**Calculated Fermi velocity and density of states near the Fermi level for crystals of two elements**

7 crystals of two elements were calculated with PBEsol in Elk. The table gives their Fermi velocity and density of states near the Fermi level. The calculations used structures previously relaxed with PBE. Unlike the other columns, mean atomic mass follows directly from the formula.

| crystal | mean Fermi velocity (×10⁵ m/s) | DOS within 0.2 eV of the Fermi level (states/eV per atom) | mean atomic mass (u) |
|---|---|---|---|
| NbH2 (fluorite) | 5.4 | 0.33 | 32 |
| NiSi (Pmmn) | 5.7 | 0.29 | 43 |
| NaTl (Fd-3m) | 6.7 | 0.41 | 114 |
| PtGe (CsCl type) | 7.6 | 0.50 | 134 |
| Mg3Al (Cu3Au type) | 10.1 | 0.41 | 25 |
| InCd3 (Cu3Au type) | 12.9 | 0.37 | 113 |
| SnAs (rock salt) | 14.5 | 0.33 | 97 |

The Fermi velocity ranges from 5.4 ×10⁵ m/s for NbH2 to 14.5 ×10⁵ m/s for SnAs. Sorting by density of states near the Fermi level gives no recognizable pattern in Fermi velocity.